Using SevenNet with SevenNet-l3i5, we obtained the shear modulus and bulk modulus of 15 crystals that contain germanium, listed in the table below. Mean atomic masses are taken from the formulas and do not depend on the calculations.

```json
[
  {"crystal": "Zn2Si2GeO8 (C2/m)", "mean atomic mass (u)": 29.8, "shear modulus (GPa)": 41.9, "bulk modulus (GPa)": 76.58},
  {"crystal": "MgCo4Ge (P-6m2)", "mean atomic mass (u)": 55.4, "shear modulus (GPa)": 54.4, "bulk modulus (GPa)": 147.61},
  {"crystal": "SiGeP2O (Cc)", "mean atomic mass (u)": 35.7, "shear modulus (GPa)": 21.6, "bulk modulus (GPa)": 26.00},
  {"crystal": "HfWGeSnO8 (Imm2)", "mean atomic mass (u)": 56.8, "shear modulus (GPa)": 71.9, "bulk modulus (GPa)": 198.91},
  {"crystal": "TiNbSi2Ge2 (C2)", "mean atomic mass (u)": 57.0, "shear modulus (GPa)": 77.0, "bulk modulus (GPa)": 138.43},
  {"crystal": "Sr2SiGeO6 (P4/mmm)", "mean atomic mass (u)": 37.2, "shear modulus (GPa)": 115.5, "bulk modulus (GPa)": 181.89},
  {"crystal": "GeTeO4 (Cmmm)", "mean atomic mass (u)": 44.0, "shear modulus (GPa)": 73.6, "bulk modulus (GPa)": 178.92},
  {"crystal": "Pd4SiGe3 (Pm)", "mean atomic mass (u)": 84.0, "shear modulus (GPa)": 26.2, "bulk modulus (GPa)": 121.78},
  {"crystal": "Ca2AgGe (P4/mmm)", "mean atomic mass (u)": 65.2, "shear modulus (GPa)": 17.4, "bulk modulus (GPa)": 43.35},
  {"crystal": "ZrGe2S2O4 (P1)", "mean atomic mass (u)": 40.5, "shear modulus (GPa)": 21.4, "bulk modulus (GPa)": 35.19},
  {"crystal": "Ru4Si3Ge (R3)", "mean atomic mass (u)": 70.1, "shear modulus (GPa)": 52.6, "bulk modulus (GPa)": 135.77},
  {"crystal": "Mg2GeSnS6 (R3)", "mean atomic mass (u)": 43.2, "shear modulus (GPa)": 24.8, "bulk modulus (GPa)": 67.04},
  {"crystal": "CoNiCuGe2 (Pm)", "mean atomic mass (u)": 65.3, "shear modulus (GPa)": 49.9, "bulk modulus (GPa)": 152.49},
  {"crystal": "TaWSi3Ge (Amm2)", "mean atomic mass (u)": 86.9, "shear modulus (GPa)": 92.3, "bulk modulus (GPa)": 202.42},
  {"crystal": "W2Si3Ge (Pm)", "mean atomic mass (u)": 87.4, "shear modulus (GPa)": 96.0, "bulk modulus (GPa)": 219.56}
]
```

Crystals with a higher shear modulus mostly have a higher bulk modulus as well. SiGeP2O and Ca2AgGe go against this tendency. SiGeP2O has the higher shear modulus (21.6 GPa against 17.4 GPa), yet its bulk modulus, 26.00 GPa, is lower than that of Ca2AgGe, 43.35 GPa. Of all entries, Sr2SiGeO6 has the highest shear modulus, 115.5 GPa, and Ca2AgGe the lowest, 17.4 GPa.